# Table of band gap, effective electron mass and effective hole mass for crystals of four elements

This exercise uses calculated data for 12 crystals of four elements. The table gives band gap, effective electron mass and effective hole mass, obtained with PW91 in VASP 6.6.1. The crystal structures were relaxed beforehand with PBEsol. One column is not a calculated result. The mean atomic mass follows from the formula of each crystal.

```
crystal	band gap (eV)	electron mass (mₑ)	mean atomic mass (u)	hole mass (mₑ)
Al2GaIn4As7 (C2)	0.39	0.03	79	0.079
ScAlAsN (P3m1)	0.86	0.90	40	0.306
YSc4InN6 (Pm)	0.53	0.26	39	0.424
Ga2CuAuO4 (P-6m2)	0.30	0.43	58	0.432
Mg4Si3GeSe12 (R3)	0.31	0.18	60	0.558
SrHf2PbO6 (Amm2)	3.48	0.77	75	0.675
Ti2Pt2SiGe (R3m)	0.89	0.54	98	0.710
SiSnPb2O6 (R-3)	1.50	0.34	66	0.725
Si9Ge2PbC12 (P3m1)	1.65	0.45	31	0.849
TaNbAg2O6 (R-3)	1.43	0.45	59	1.759
MgZnSi2O6 (R3)	4.67	0.39	24	2.234
MgZnGe2O6 (R3)	3.05	0.29	33	2.261
```

Compare any two crystals in the table. In most cases, the one with the larger effective hole mass also has the larger band gap. An exception to the trend: TaNbAg2O6 has a larger effective hole mass than SrHf2PbO6 (1.759 mₑ against 0.675 mₑ), but a smaller band gap (1.43 eV against 3.48 eV). For MgZnSi2O6 the band gap is 4.67 eV, the largest value in the table. For Ga2CuAuO4 it is 0.30 eV, the smallest value. Of the crystals in the table, 6 contain oxygen. Their average band gap is 2.40 eV. For the remaining crystals the average is 0.77 eV.